### Density and volume per atom of crystals of space group P-6m2 that contain hafnium

Calculations with PBEsol in VASP were performed for 11 crystals of space group P-6m2 that contain hafnium, and the resulting density and volume per atom are collected in the table below. The mean atomic mass in the table is not a result of the calculations but follows from the formula.

<table>
<tr><th>crystal</th><th>density (g/cm³)</th><th>volume per atom (Å³)</th><th>mean atomic mass (u)</th></tr>
<tr><td>ZrHfW2N4</td><td>13.237</td><td>10.87</td><td>86.68</td></tr>
<tr><td>HfTa2N3</td><td>14.693</td><td>10.97</td><td>97.07</td></tr>
<tr><td>Zr3HfN4</td><td>9.027</td><td>11.68</td><td>63.52</td></tr>
<tr><td>HfTaNi6</td><td>12.189</td><td>12.12</td><td>88.95</td></tr>
<tr><td>Hf2GeO3</td><td>10.104</td><td>13.08</td><td>79.60</td></tr>
<tr><td>Hf2SO</td><td>11.973</td><td>14.04</td><td>101.26</td></tr>
<tr><td>ZrHf9</td><td>13.032</td><td>21.63</td><td>169.76</td></tr>
<tr><td>LuMg6Hf</td><td>4.645</td><td>22.31</td><td>62.41</td></tr>
<tr><td>HfSiO4</td><td>3.264</td><td>22.94</td><td>45.10</td></tr>
<tr><td>Ca3HfAs2C</td><td>4.663</td><td>23.43</td><td>65.80</td></tr>
<tr><td>BaLu2Hf</td><td>9.320</td><td>29.65</td><td>166.44</td></tr>
</table>

A higher density tends to go with a smaller volume per atom in this table. This does not hold for ZrHf9 and Zr3HfN4. The density of ZrHf9 is higher (13.032 g/cm³ against 9.027 g/cm³), but its volume per atom is larger (21.63 Å³ against 11.68 Å³).

Despite its larger volume per atom, ZrHf9 is denser than Zr3HfN4. The atoms of ZrHf9 are heavier on average (169.76 u against 63.52 u), and because density equals mean atomic mass over volume per atom, this accounts for the difference. A further exception is given by BaLu2Hf and LuMg6Hf. The higher density is found for BaLu2Hf (9.320 g/cm³ against 4.645 g/cm³), yet its volume per atom (29.65 Å³) is larger than that of LuMg6Hf (22.31 Å³). BaLu2Hf is the denser of the two although its volume per atom is larger. This is explained by the heavier atoms of BaLu2Hf, with a mean atomic mass of 166.44 u against 62.41 u for LuMg6Hf. Since density is the mean atomic mass divided by the volume per atom, the larger mass outweighs the larger volume.